For 9 crystals of space group I-4m2 we have calculated the density and mean nearest-neighbour distance with PET-MAD-S 1.6, and the runs were done in UPET. The results are tabulated below. The mean atomic mass is not a calculated result. It follows directly from the formula. A caution: some of these crystals exist only on paper, and calculations like these cannot show whether they can be made.

```
crystal     density (g/cm³)  mean nearest-neighbour distance (Å)  mean atomic mass (u)
GeBiSbTe4              6.59                               3.0081                 130.5
In2CuBiSe2             6.36                               2.5985                 110.0
ScGaGeTe4              5.78                               2.9147                  99.7
LaGa3Ag                7.47                               2.6945                  91.2
GaSb2AsP2              4.73                               2.5439                  75.0
Ga5As3N2               5.66                               2.2034                  60.1
Ti4SeC                 4.79                               2.1818                  47.1
Al3AsN2                3.71                               2.0182                  30.6
Si2C                   2.95                               1.9770                  22.7
```

Mean atomic mass and mean nearest-neighbour distance broadly go together here: a higher mean atomic mass usually comes with a larger mean nearest-neighbour distance. In2CuBiSe2 goes against this: its mean atomic mass is higher than that of ScGaGeTe4 (110.0 u against 99.7 u), yet its mean nearest-neighbour distance is smaller (2.5985 Å against 2.9147 Å). The largest mean nearest-neighbour distance in the table belongs to GeBiSbTe4 (3.0081 Å), and the smallest to Si2C (1.9770 Å).